## Ionisation energy and band gap of sheets that contain platinum

For 7 sheets that contain platinum, the ionisation energy and band gap were obtained from rev-vdW-DF2 calculations in CP2K 2026.2 and are collected in the following table. The crystal structures had been relaxed beforehand with PBE+D3(BJ).

```
crystal             form  ionisation energy (eV)  band gap (eV)
PtSnSe4         2 layers                    5.48            0.7
HfPtS4      single layer                    6.11            0.9
PtS2            5 layers                    5.32            0.3
Pt3SnSe6S2  single layer                    5.60            0.9
Pt2SnSe6        2 layers                    5.47            0.8
PtSe2           2 layers                    4.93            0.2
PtSn2Se4S2  single layer                    5.91            1.0
```

Among the crystals considered, HfPtS4 has the highest ionisation energy, at 6.11 eV, while the lowest ionisation energy, 4.93 eV, is obtained for PtSe2. Crystals with a larger band gap tend to have a higher ionisation energy as well. An exception is found for Pt2SnSe6 and PtSnSe4. The band gap of Pt2SnSe6 is larger (0.8 eV against 0.7 eV), yet its ionisation energy is lower (5.47 eV against 5.48 eV).